**Density of states near the Fermi level, mean nearest-neighbour distance and work function computed for films with (100) faces**

What follows are calculated density of states near the Fermi level, mean nearest-neighbour distance and work function for 10 films with (100) faces. I did the calculations in GPAW at the PBE level.

```
crystal,crystal structure,film,DOS within 0.2 eV of the Fermi level (states/eV per atom),mean nearest-neighbour distance (Å),work function (eV)
Mn2Al5(100),P4/mbm,4.4 Å,0.7,2.5503,4.1
CaGa3Si(100),I4mm,4.5 Å,0.6,2.7287,4.2
W2MoSi6(100),C2/m,15.7 Å,0.3,2.5815,4.5
ZrAl3(100),I4/mmm,8.0 Å,0.5,2.8356,4.2
Mn3P2Te(100),–,"8 Å, Te at the surface",0.7,2.3676,4.5
Zr3Si2(100),P4/mbm,10.7 Å,1.0,2.6354,3.5
Ti2AlAs(100),Imm2,6.9 Å,1.0,2.5623,3.4
RuW2Mo2(100),–,"13 Å, Ru at the surface",0.9,2.6142,4.6
TaV(100),Cmmm,4.8 Å,1.0,2.5980,3.6
BaY2Si3(100),–,"8 Å, Y at the surface",1.1,2.7904,3.8
```

I get the largest work function for RuW2Mo2(100) (4.6 eV) and the smallest work function for Ti2AlAs(100) (3.4 eV). There is a loose tendency for crystals with a higher density of states near the Fermi level to have a smaller work function. One case that goes against this is RuW2Mo2(100) and ZrAl3(100): RuW2Mo2(100) has the higher density of states near the Fermi level of the two (0.9 states/eV per atom against 0.5 states/eV per atom), yet its work function of 4.6 eV is larger than the 4.2 eV of ZrAl3(100). BaY2Si3(100) and Zr3Si2(100) likewise do not fit. Although the density of states near the Fermi level of BaY2Si3(100) is higher (1.1 states/eV per atom versus 1.0 states/eV per atom), BaY2Si3(100) has a work function of 3.8 eV, which is larger than the 3.5 eV I got for Zr3Si2(100).